For 10 crystals that contain hydrogen we tabulate the densities. These are computed results, obtained with PBE using the unnamed plane-wave code. The mean atomic mass in the table is not a calculated result. It follows directly from the chemical formula.

| crystal | structure | density (g/cm³) | mean atomic mass (u) |
|---|---|---|---|
| NaH8 | Pm-3m | 0.8 | 3 |
| Li3Mg3H2 | R-3m | 1.1 | 12 |
| CsH6 | P6/mmm | 1.3 | 20 |
| H2Se | P6/mmm | 3.1 | 27 |
| CsH2 | P4/nmm | 3.6 | 45 |
| GaH | P4/mmm | 4.7 | 35 |
| Zr3H | P6_322 | 6.4 | 69 |
| TlH2 | P4_2/nmc | 7.7 | 69 |
| HgPbH3 | cubic perovskite | 8.6 | 82 |
| Hf3H8 | Pm-3m | 8.9 | 49 |

The highest density in the table belongs to Hf3H8, at 8.9 g/cm³, and the lowest to NaH8, at 0.8 g/cm³. The density and the mean atomic mass tend to rise together: a higher density mostly goes with a higher mean atomic mass. Compare Hf3H8 with Zr3H. The density is 8.9 g/cm³ for Hf3H8 and 6.4 g/cm³ for Zr3H, so Hf3H8 has the higher density, but its mean atomic mass is lower: 49 u against 69 u. The larger volume per atom of Zr3H accounts for its lower density compared with Hf3H8, despite its heavier atoms. Density equals mean atomic mass over volume per atom, and the volumes are 17.9 Å³ and 9.2 Å³ respectively.